**Crystals of space group P-3m1 that contain copper: elastic constant C33 and bulk modulus**

The rows hold 12 crystals of space group P-3m1 that contain copper. Their elastic constant C33 and bulk modulus are calculated values, obtained with SevenNet-0 in SevenNet.

```
crystal,C33 (GPa),bulk modulus (GPa)
AlGaCu2Se4,221.63,62.86
In8Cu5Au3,115.43,68.34
CuAu5Sn6,92.32,69.55
CuAuSn2,102.79,75.42
Cu5Au3Sn8,103.74,75.96
Cu5Au3Sb8,100.82,82.30
ScInCu2O4,315.58,128.78
ScGaCu2O4,393.41,136.15
ScAlCu2O4,464.29,139.73
AlCoCu2,278.09,155.55
AlGaCu2O4,507.82,164.39
CuIr,249.70,223.34
```

Where the bulk modulus is higher, the elastic constant C33 is mostly higher too. Cu5Au3Sb8 and AlGaCu2Se4 go against this. Cu5Au3Sb8 has the higher bulk modulus (82.30 GPa against 62.86 GPa) but the lower elastic constant C33 (100.82 GPa against 221.63 GPa). Here too the tendency fails. The bulk modulus of CuIr (223.34 GPa) is higher than that of ScGaCu2O4 (136.15 GPa), but the elastic constant C33 of CuIr (249.70 GPa) is lower than that of ScGaCu2O4 (393.41 GPa). Going down a group gives ScAlCu2O4 464.29 GPa, ScGaCu2O4 393.41 GPa, ScInCu2O4 315.58 GPa. The elastic constant C33 goes down every time. The crystals that contain oxygen, 4 of them, have a mean elastic constant C33 of 420.27 GPa. For those that do not, it is 158.06 GPa.